Computed change in volume per atom and distance to the site's neighbours for antimony-doped crystals

With PBE+D3(BJ) in the unnamed plane-wave code, the change in volume per atom and distance to the site's neighbours were calculated for 15 antimony-doped crystals, and the table collects the results.

| crystal | crystal structure | defect | change in volume (%) | mean distance to neighbours (Å) |
|---|---|---|---|---|
| WMoSe2S2 | Pm | Sb-doped, cell of 24 atoms | 3.691 | 2.6114 |
| WMo3S8 | Pmm2 | Sb-doped, cell of 24 atoms | 2.210 | 2.7703 |
| Ge2Se3S | P3m1 | Sb-doped, cell of 24 atoms | 1.944 | 2.5379 |
| Mo4SeS7 | P3m1 | Sb-doped, cell of 48 atoms | 1.424 | 2.6470 |
| AlS | P6_3mc | Sb-doped, cell of 48 atoms | 1.009 | 2.6017 |
| Mo4Se3S5 | P3m1 | Sb-doped, cell of 36 atoms | 0.954 | 2.7450 |
| Pt2Se3S | P3m1 | Sb-doped, cell of 36 atoms | 0.675 | 2.6304 |
| W2SeS3 | P-3m1 | Sb-doped, cell of 36 atoms | 0.556 | 2.7888 |
| TiSe2 | CdI2 type | Sb-doped, cell of 27 atoms | 0.397 | 2.8052 |
| NbWO4 | P-6m2 | Sb-doped, +1.5% biaxial strain in the (0001) plane, cell of 24 atoms | 0.185 | 2.2480 |
| Zn3Pb5O8 | P4mm | Sb-doped, cell of 32 atoms | 0.093 | 2.1164 |
| TiSn2Se3S3 | P3m1 | Sb-doped, cell of 36 atoms | 0.057 | 2.6743 |
| Ta3NbSeS7 | P3m1 | Sb-doped, cell of 48 atoms | -0.457 | 2.9568 |
| MoTe2 | P2_1/m | Sb-doped, cell of 24 atoms | -0.847 | 2.7436 |
| Ga4Te3Se | P-3m1 | Sb-doped, cell of 48 atoms | -0.921 | 2.6077 |

The values of change in volume per atom and distance to the site's neighbours in the table appear unrelated. The 10 crystals that contain sulfur have a mean change in volume per atom of 1.206 %, the others one of -0.219 %. The change in volume per atom of Sb-doped WMoSe2S2, 3.691 %, is the largest in the table, and that of Sb-doped Ga4Te3Se, -0.921 %, is the smallest.